The table lists distance to the site's neighbours, change in volume per atom and density of states near the Fermi level for 15 point defects in crystals that contain antimony, calculated with r2SCAN in GPAW.

| crystal | crystal structure | defect | mean distance to neighbours (Å) | change in volume (%) | DOS within 0.4 eV of the Fermi level (states/eV per atom) |
|---|---|---|---|---|---|
| CaHgGeSb2 | P-6m2 | 25% Sc | 3.54 | -0.88 | 0.4 |
| SrAg4Sb2 | R-3m | 25% Cd | 3.18 | 1.68 | 0.2 |
| ZrTiAl2Sb2 | F222 | 25% As | 3.10 | -3.44 | 0.4 |
| SrCuSb | P6_3/mmc | 25% Lu | 3.08 | -5.45 | 0.3 |
| Ag3Sb | Pmm2 | 16.7% Zn | 3.01 | -0.10 | 0.3 |
| InAu2Sb | Pmmn | 25% Pb | 2.99 | 1.69 | 0.4 |
| SrInCdSb2 | P3m1 | 25% Sn | 2.93 | -1.02 | 0.2 |
| Hf2GaSb3 | P-4m2 | 25% W | 2.92 | -3.39 | 0.3 |
| AuSb2 | Pa-3 | 12.5% Bi | 2.89 | 1.40 | 0.4 |
| PtBiSb | R3 | 25% In | 2.81 | -1.00 | 0.4 |
| Ga2InBi2Sb | P3m1 | Ge-doped, cell of 24 atoms | 2.81 | 1.05 | 0.1 |
| Ti3Sb | Pm-3n | 25% Ga | 2.80 | -1.43 | 1.4 |
| SrCu2Sb2 | P4/nmm | 25% Cd | 2.67 | -0.02 | 0.4 |
| Ga2SbAs | P3m1 | 25% S | 2.52 | 0.56 | 0.2 |
| In4SbAs2N | Pmm2 | 25% C | 2.20 | -6.65 | 0.2 |

Knowing the change in volume per atom of a crystal here says little about its distance to the site's neighbours. The change in volume per atom is largest for InAu2Sb with 25% Pb and smallest for In4SbAs2N with 25% C, at 1.69 % and -6.65 %.